The following table gives calculated values for the volume per atom and density of 14 crystals that contain niobium. The calculations were carried out in VASP 6.6.1 with PBEsol. The mean atomic mass is included for comparison. It is fixed by the formula and is not a computed result.

```
crystal      structure  volume per atom (Å³)  density (g/cm³)  mean atomic mass (u)
TaNb3B4          Pm-3m                  11.9            8.741                    63
HfNbSnPbO6       F-43m                  13.4            8.562                    69
TaNb5C6            P-6                  11.9            8.328                    60
Ba2NbInO6       P4/mmm                  14.2            6.742                    58
NbPb2BiO6       P4/mmm                  15.0            9.005                    81
LiNb2AlO6         Pmm2                  11.4            4.588                    32
NbAl              C2/m                  16.6            5.989                    60
ZrNbRe2           C2/m                  16.4           14.068                   139
Hf2NbMoC4         Cmm2                  11.7           10.500                    74
Nb3VN5              Cm                  10.6            6.982                    44
Sr4Hf3NbO12        P-1                  13.3            7.313                    59
ZrNbN2            Imma                  11.1            7.924                    53
Nb5Ge2SnC2         R3m                  17.4            7.165                    75
TiTaNb2Cu4        P4mm                  14.6            9.526                    84
```

Of the crystals in the table, ZrNbRe2 has the highest density, 14.068 g/cm³, and LiNb2AlO6 has the lowest, 4.588 g/cm³. When we compare density and mean atomic mass, we find that the two tend to rise together: a higher density mostly goes with a higher mean atomic mass. The trend does not hold for ZrNbN2 and NbAl. Although the density of ZrNbN2 is higher (7.924 g/cm³ compared with 5.989 g/cm³), its mean atomic mass of 53 u is lower than the 60 u of NbAl. Although the atoms of NbAl are heavier on average than those of ZrNbN2, NbAl has the lower density. This follows from the volumes per atom, 16.6 Å³ for NbAl and 11.1 Å³ for ZrNbN2. Density equals mean atomic mass divided by volume per atom, and here the larger volume outweighs the larger mass.